### Computed volume per atom, density and band gap, crystals that contain sulfur

For each of 15 crystals that contain sulfur, the volume per atom, density and band gap were calculated with r2SCAN using VASP 6.6.1 and are given in the table below.

| crystal | structure | volume per atom (Å³) | density (g/cm³) | band gap (eV) |
|---|---|---|---|---|
| Mg2SeS | Fmmm | 18.938 | 3.5 | 2.7 |
| NaCu4S3 | P4/mmm | 16.213 | 4.8 | 0.0 |
| BaPdS3 | P6_3/mmc | 23.256 | 4.9 | 0.3 |
| Mg3CdS4 | Pm-3m | 18.392 | 3.5 | 1.0 |
| Sn4TeSeS2 | C2/m | 27.029 | 5.7 | 0.0 |
| TaNbW2S8 | Cmm2 | 19.623 | 6.3 | 0.0 |
| Mg2SeS | R3m | 24.329 | 2.7 | 3.4 |
| ZnCdHgS3 | P3m1 | 23.620 | 5.6 | 0.9 |
| LaCrS3 | R-3c | 20.285 | 4.7 | 0.7 |
| Hg4Te2SeS | P-42m | 31.631 | 7.7 | 0.0 |
| ZnCd9Hg2S12 | Cm | 25.028 | 5.2 | 1.3 |
| Mg2ZnCd2Se2S3 | Cm | 24.283 | 4.1 | 2.1 |
| SnPb4Se2S3 | I4mm | 27.524 | 7.2 | 0.2 |
| BeS2 | Cccm | 20.928 | 1.9 | 1.4 |
| LuAsS4 | I4_1/amd | 23.847 | 4.4 | 0.3 |

- Most crystals with a larger band gap show a lower density.
- Compare ZnCd9Hg2S12 and LuAsS4. The band gap is 1.3 eV for ZnCd9Hg2S12 and 0.3 eV for LuAsS4, and the density is 5.2 g/cm³ for ZnCd9Hg2S12 and 4.4 g/cm³ for LuAsS4. The crystal with the larger band gap thus has the higher density, against the tendency.
- The comparison of ZnCdHgS3 with NaCu4S3 gives another exception. The values of band gap are 0.9 eV for ZnCdHgS3 and 0.0 eV for NaCu4S3, and those of density are 5.6 g/cm³ and 4.8 g/cm³. The band gap of ZnCdHgS3 is thus larger, while its density is higher.
- The density ranges from 1.9 g/cm³ for BeS2 to 7.7 g/cm³ for Hg4Te2SeS.
- The 4 crystals that contain magnesium have a mean density of 3.5 g/cm³. The others average 5.3 g/cm³.

Whether all listed crystals can be made is not established by these calculations. Some are known only on paper.